## Crystals that contain niobium: bulk modulus, shear modulus, transverse speed of sound and volume per atom

For 11 crystals that contain niobium, the table gives the bulk modulus, shear modulus, transverse speed of sound and volume per atom as calculated with MACE-MPA-0 using MACE 0.3.16.

```json
[
  {"crystal": "NbMo", "structure": "Cmme", "bulk modulus (GPa)": 252.1, "shear modulus (GPa)": 69, "transverse speed of sound (km/s)": 2.722, "volume per atom (Å³)": 16.88},
  {"crystal": "NbAg3Te3Se", "structure": "Ima2", "bulk modulus (GPa)": 20.4, "shear modulus (GPa)": 11, "transverse speed of sound (km/s)": 1.382, "volume per atom (Å³)": 33.13},
  {"crystal": "Ta2Nb3N5", "structure": "Cm", "bulk modulus (GPa)": 405.6, "shear modulus (GPa)": 173, "transverse speed of sound (km/s)": 4.002, "volume per atom (Å³)": 10.92},
  {"crystal": "TaNb3C4", "structure": "Pm-3m", "bulk modulus (GPa)": 348.9, "shear modulus (GPa)": 189, "transverse speed of sound (km/s)": 4.510, "volume per atom (Å³)": 11.36},
  {"crystal": "LuYNb2O8", "structure": "P1", "bulk modulus (GPa)": 156.3, "shear modulus (GPa)": 72, "transverse speed of sound (km/s)": 3.317, "volume per atom (Å³)": 12.26},
  {"crystal": "NbVCS", "structure": "R3m", "bulk modulus (GPa)": 134.5, "shear modulus (GPa)": 67, "transverse speed of sound (km/s)": 3.315, "volume per atom (Å³)": 12.85},
  {"crystal": "Nb2Se5", "structure": "Pbam", "bulk modulus (GPa)": 7.3, "shear modulus (GPa)": 7, "transverse speed of sound (km/s)": 1.207, "volume per atom (Å³)": 29.76},
  {"crystal": "Ba2NbFeO6", "structure": "P4/mmm", "bulk modulus (GPa)": 138.2, "shear modulus (GPa)": 78, "transverse speed of sound (km/s)": 3.546, "volume per atom (Å³)": 13.98},
  {"crystal": "NbMo", "structure": "P4/nmm", "bulk modulus (GPa)": 243.3, "shear modulus (GPa)": 66, "transverse speed of sound (km/s)": 2.662, "volume per atom (Å³)": 16.84},
  {"crystal": "TaNb2VC2N2", "structure": "Pm", "bulk modulus (GPa)": 317.7, "shear modulus (GPa)": 110, "transverse speed of sound (km/s)": 3.488, "volume per atom (Å³)": 10.76},
  {"crystal": "Nb6CoCu", "structure": "Pm-3", "bulk modulus (GPa)": 175.5, "shear modulus (GPa)": 68, "transverse speed of sound (km/s)": 2.818, "volume per atom (Å³)": 16.52}
]
```

At 33.13 Å³, the volume per atom of NbAg3Te3Se is the largest in the table. That of TaNb2VC2N2, at 10.76 Å³, is the smallest. A larger volume per atom mostly goes with a lower transverse speed of sound. Compared with TaNb2VC2N2, TaNb3C4 has the larger volume per atom (11.36 Å³ against 10.76 Å³) and still the higher transverse speed of sound (4.510 km/s against 3.488 km/s). Ba2NbFeO6 and LuYNb2O8 form a further exception: Ba2NbFeO6 has the larger volume per atom (13.98 Å³ against 12.26 Å³), yet its transverse speed of sound is higher than that of LuYNb2O8 (3.546 km/s against 3.317 km/s).